## Calculated defect formation energy and density of states near the Fermi level of point defects in crystals that contain nitrogen

Below are 7 point defects in crystals that contain nitrogen with their defect formation energy and density of states near the Fermi level, all computed with r2SCAN using VASP 6.6.1.

| crystal | crystal structure | defect | defect formation energy (eV) | DOS within 0.4 eV of the Fermi level (states/eV per atom) |
|---|---|---|---|---|
| Zr2HfCN2 | P3m1 | N vacancy (next to 6 Zr), cell of 23 atoms | 3.6 | 0.3 |
| Ta2Nb3N5 | P-6m2 | N vacancy (site 3 of 3), cell of 39 atoms | 5.0 | 0.2 |
| ZrHfCN | R3m | He interstitial, cell of 29 atoms | 4.0 | 0.2 |
| Ti4MoN5 | C2/m | Ti vacancy (site 1 of 2), cell of 29 atoms | 2.9 | 0.3 |
| ZrTiNO | R3m | Ti vacancy, cell of 27 atoms | 0.7 | 0.3 |
| NbMoN2 | P-6m2 | Mo-on-Nb antisite, cell of 48 atoms | 1.8 | 0.6 |
| ZrTaNb2N4 | P-6m2 | Zr vacancy, cell of 31 atoms | 1.9 | 0.3 |

Of all entries, the N vacancy in Ta2Nb3N5 reaches the highest defect formation energy, 5.0 eV, while the Ti vacancy in ZrTiNO has the lowest defect formation energy, 0.7 eV. Sorting by defect formation energy roughly reverses the order by density of states near the Fermi level, with lower densities of states near the Fermi level mostly among crystals of higher defect formation energy. Not every pair fits. Although the defect formation energy of the Mo-on-Nb antisite in NbMoN2 is higher than that of the Ti vacancy in ZrTiNO (1.8 eV, 0.7 eV), its density of states near the Fermi level, 0.6 states/eV per atom, is higher than the 0.3 states/eV per atom of the Ti vacancy in ZrTiNO. Defect energies are given for neutral defects, with atoms exchanged with the pure elements.